Computed formation energy, density and volume per atom of crystals of four elements

For 12 crystals of four elements, the formation energy, density and volume per atom were calculated with PET-OMat-S, using UPET 0.3.1, and are given in the following table. No calculation enters the mean atomic mass, which is given by the formula of each crystal.

```
crystal,structure,formation energy (eV/atom),mean atomic mass (u),density (g/cm³),volume per atom (Å³)
Cs2BaTiS4,P-3m1,-1.165,72.41,4.0,30.14
AlIn2SbAs2,Cm,-0.231,88.04,5.0,29.50
TiTaAl4Co6,Pmm2,-0.508,57.53,7.7,12.47
Cs2MnCuI6,P-3m1,-0.914,114.57,4.7,40.11
Ga4As2PN,R3m,-0.184,59.21,4.9,19.92
Li4Mn4As3P,P4mm,-0.526,41.94,4.8,14.58
TaCu3Se2S2,Cmm2,-0.578,74.21,5.6,22.16
CaZrNi6B,P4mm,-0.308,54.92,7.1,12.87
AgHgSCl,Pmma,-0.416,93.99,5.7,27.24
YMgAuPb,F-43m,-0.548,129.35,9.1,23.66
ScInGeSe4,I-4m2,-0.727,78.33,5.2,24.80
Mn2FeSnC,P4/mmm,-0.042,59.29,8.5,11.63
```

Crystals with a higher mean atomic mass tend to have a larger volume per atom as well. A counterexample is provided by YMgAuPb and Cs2BaTiS4. The mean atomic mass is 129.35 u for YMgAuPb and 72.41 u for Cs2BaTiS4, so that of YMgAuPb is higher. The volume per atom is 23.66 Å³ for YMgAuPb and 30.14 Å³ for Cs2BaTiS4, so that of YMgAuPb is smaller. The volume per atom ranges from 11.63 Å³ for Mn2FeSnC to 40.11 Å³ for Cs2MnCuI6.